Here are the distance to the site's neighbours and change in volume per atom for 16 point defects in crystals that contain zirconium. All values were calculated with SevenNet-l3i5, using SevenNet.

```
crystal    crystal structure                                                              defect  mean distance to neighbours (Å)  change in volume (%)
Zr5Te4                  I4/m                                                            6.67% Ta                            3.127                  −0.7
Sc8ZrN6                  R-3                                                             16.7% O                            2.278                  −0.6
ZrNi3               P6_3/mmc                                                              25% Hf                            2.671                  −0.5
Zr3TiWC5                 R3m                                                            16.7% Hf                            2.308                  −0.4
BaZrS3                  Pnma                                                            8.33% Cl                            2.720                   0.4
ZrHfN2                P4/nmm                                           C-doped, cell of 32 atoms                            2.282                   0.5
ZrPtSi          half-Heusler                                          Lu-doped, cell of 24 atoms                            2.700                   0.5
ZrO2                  Pca2_1                                          Sn-doped, cell of 24 atoms                            2.193                   0.5
ZrHfO4                    Pc                                           F-doped, cell of 24 atoms                            2.228                   0.8
Li2ZrTeO6                 R3                                          Ni-doped, cell of 40 atoms                            2.075                   1.1
Sr2ZrRuO6               I4/m                                                             8.33% F                            2.191                   1.2
ZrMoN2                   P-6                                                            11.1% Pb                            2.586                   1.3
ZrHfTiN3                P3m1  Sn-doped, +3% biaxial strain in the (0001) plane, cell of 24 atoms                            2.261                   1.6
Sr2ZrTiO6               I4/m                                                             16.7% N                            2.061                   1.7
Ba2ZrTiO6              Fm-3m                                                             16.7% N                            2.090                   1.9
Zr3HfO8                P-4m2                                                             16.7% Y                            2.268                   3.6
```

The smallest change in volume per atom belongs to Zr5Te4 with 6.67% Ta, at −0.7 %. The largest belongs to Zr3HfO8 with 16.7% Y, at 3.6 %. The distance to the site's neighbours and the change in volume per atom mostly move in opposite directions here: when the distance to the site's neighbours is larger, the change in volume per atom tends to be smaller.

Compare Zr3HfO8 with 16.7% Y and Ni-doped Li2ZrTeO6: the distance to the site's neighbours is larger for Zr3HfO8 with 16.7% Y (2.268 Å, against 2.075 Å), but the change in volume per atom is larger (3.6 %, against 1.1 %). On average, the change in volume per atom is 1.5 % for the 7 crystals that contain oxygen and 0.2 % for the remaining ones.